### Band gaps for a set of crystals that contain bromine

I ran PBE0 calculations in VASP for 11 crystals that contain bromine, and the table below gives the band gaps that came out of them. The crystal structures themselves had been relaxed beforehand with PBE. I included the mean atomic mass, though it comes from the formula alone and not from the calculations.

| crystal | structure | mean atomic mass (u) | band gap (eV) |
|---|---|---|---|
| NaBr | rock salt | 51.45 | 6.0 |
| NaBr | P6_3/mmc | 51.45 | 5.8 |
| Cs2Zn2Br3Cl3 | P-6m2 | 74.26 | 5.5 |
| Cs2ZnCdBr3Cl3 | P3m1 | 78.97 | 5.3 |
| Na2BrF | Pmmn | 36.22 | 5.2 |
| NaBr | CsCl type | 51.45 | 4.8 |
| KScBr4 | Cmmm | 67.28 | 4.5 |
| CuAg3Br2Cl2 | R-3m | 77.23 | 2.4 |
| Cs2Au2IBr5 | Fmm2 | 118.62 | 1.7 |
| La2SbBrF2 | P4mm | 86.25 | 1.3 |
| Cs2Cu2IBr5 | Fmm2 | 91.93 | 1.1 |

The largest band gap belongs to NaBr (rock salt) and the smallest band gap belongs to Cs2Cu2IBr5, with values of 6.0 eV and 1.1 eV. The mean atomic mass and the band gap broadly run against each other here, so that a higher mean atomic mass usually comes with a smaller band gap.

Cs2Zn2Br3Cl3 and NaBr (CsCl type) go against the trend. With a mean atomic mass of 74.26 u, Cs2Zn2Br3Cl3 lies above NaBr (CsCl type) at 51.45 u, while its band gap is larger, at 5.5 eV against 4.8 eV. A further case is Cs2ZnCdBr3Cl3 set against KScBr4. Even though the mean atomic mass of Cs2ZnCdBr3Cl3 (78.97 u) is higher than that of KScBr4 (67.28 u), its band gap is larger, at 5.3 eV compared with 4.5 eV for KScBr4.